## A table of density of states near the Fermi level and work function for films that contain zirconium

Below are 8 films that contain zirconium with their density of states near the Fermi level and work function, each calculated with optB88-vdW using CP2K. Before these calculations, all structures had been relaxed with PBEsol.

<table>
<tr><th>crystal</th><th>crystal structure</th><th>film</th><th>DOS within 0.2 eV of the Fermi level (states/eV per atom)</th><th>work function (eV)</th></tr>
<tr><td>Zr3Al(0001)</td><td>–</td><td>10 Å, Zr at the surface</td><td>1.50</td><td>4.313</td></tr>
<tr><td>Zr3Hf3Al2(0001)</td><td>–</td><td>10 Å, Hf at the surface</td><td>1.45</td><td>4.392</td></tr>
<tr><td>ZrTaN2(10-10)</td><td>P-3m1</td><td>5.2 Å</td><td>0.71</td><td>4.194</td></tr>
<tr><td>ZrHfTi2N2(100)</td><td>Cmmm</td><td>10.4 Å</td><td>0.66</td><td>3.672</td></tr>
<tr><td>ZrWC2(11-20)</td><td>P-6m2</td><td>9.1 Å</td><td>0.62</td><td>3.663</td></tr>
<tr><td>ZrHfN2(11-20)</td><td>P-6m2</td><td>7.9 Å</td><td>0.53</td><td>4.016</td></tr>
<tr><td>ZrHf2C3(10-10)</td><td>P-3m1</td><td>11.3 Å</td><td>0.48</td><td>4.141</td></tr>
<tr><td>Zr2SiGe(010)</td><td>Pmn2_1</td><td>21.0 Å</td><td>0.42</td><td>3.013</td></tr>
</table>

The work function spans from 3.013 eV for Zr2SiGe(010) to 4.392 eV for Zr3Hf3Al2(0001). Crystals with a larger work function mostly have a higher density of states near the Fermi level as well, though the trend is not strict. One exception is ZrHf2C3(10-10), with a work function of 4.141 eV and a density of states near the Fermi level of 0.48 states/eV per atom, compared with ZrHfTi2N2(100), with a work function of 3.672 eV and a density of states near the Fermi level of 0.66 states/eV per atom. Its work function is larger, but its density of states near the Fermi level is lower.